Below are 8 point defects in crystals that contain tellurium. Their defect formation energy and maximum shift of a host atom were computed at the PBE+D3(BJ) level with GPAW 26.7.0.

```
crystal     crystal structure                                                                                     defect  defect formation energy (eV)  max. shift of a host atom (Å)
WMoTe2S2                 P3m1                                                                W vacancy, cell of 23 atoms                          3.53                          0.300
Ga4TeSe3                 P3m1                                                 Ga vacancy (site 1 of 4), cell of 31 atoms                          2.57                          1.246
Mo4Te3SeS4               P3m1                                                 Te vacancy (site 2 of 3), cell of 35 atoms                          1.85                          0.100
Al2TeSe                   R3m                                                          Al interstitial, cell of 29 atoms                          1.84                          0.333
HfTe2               CdI2 type                                                               Te vacancy, cell of 26 atoms                          1.82                          0.284
MnBi2Te4                 R-3m                                                        Te-on-Mn antisite, cell of 28 atoms                          1.14                          0.198
Nb2TeSe3                 P3m1  Te-on-Se antisite (site 1 of 3), +1% biaxial strain in the (0001) plane, cell of 24 atoms                          0.48                          0.126
HfTeSe                   P3m1                                                        Se-on-Te antisite, cell of 27 atoms                         -0.74                          0.037
```

Next we compare the defect formation energy with the maximum shift of a host atom. Crystals with a higher defect formation energy mostly have a larger maximum shift of a host atom as well. An example against the trend is the Te vacancy in Mo4Te3SeS4 compared with the Te vacancy in HfTe2. With 1.85 eV against 1.82 eV, the Te vacancy in Mo4Te3SeS4 has the higher defect formation energy. Its maximum shift of a host atom, however, is smaller: 0.100 Å against 0.284 Å. Of all the crystals, the W vacancy in WMoTe2S2 has the highest defect formation energy, with 3.53 eV. At the other end stands the Se-on-Te antisite in HfTeSe, with -0.74 eV.

All defects here carry no charge. The energies refer to exchange of atoms with the pure elements.